Each row of the table is one of 6 hydrogen interstitials in crystals that contain rubidium, and the columns give its maximum shift of a host atom and defect formation energy. The numbers were calculated in VASP 6.6.1 with PBEsol.

\begin{tabular}{lrrrr}
\hline
crystal & crystal structure & defect & max. shift of a host atom (Å) & defect formation energy (eV) \\
\hline
Rb2IBr & P4/mmm & H interstitial, cell of 33 atoms & 0.08 & 2.110 \\
RbLiSe & P4/nmm & H interstitial, cell of 25 atoms & 0.04 & 2.012 \\
Rb2S & Pnma & H interstitial, cell of 25 atoms & 0.26 & 1.559 \\
RbZn4As3 & P4/mmm & H interstitial, cell of 33 atoms & 0.74 & 0.670 \\
RbMnSb & P4/nmm & H interstitial, −1.5\% biaxial strain in the (001) plane, cell of 25 atoms & 0.14 & 0.403 \\
Rb & bcc & H interstitial, cell of 33 atoms & 0.34 & -0.010 \\
\hline
\end{tabular}

The maximum shift of a host atom ranges from 0.04 Å for the H interstitial in RbLiSe to 0.74 Å for the H interstitial in RbZn4As3. As a rule, the defect formation energy is lower where the maximum shift of a host atom is larger. This is a tendency, not a strict law. The H interstitial in Rb2IBr and the H interstitial in RbLiSe go against this tendency. The H interstitial in Rb2IBr has the larger maximum shift of a host atom of the two (0.08 Å against 0.04 Å), yet its defect formation energy (2.110 eV) is higher than that of the H interstitial in RbLiSe (2.012 eV). Only neutral defects are included, and the energies assume atoms are exchanged with the pure elements.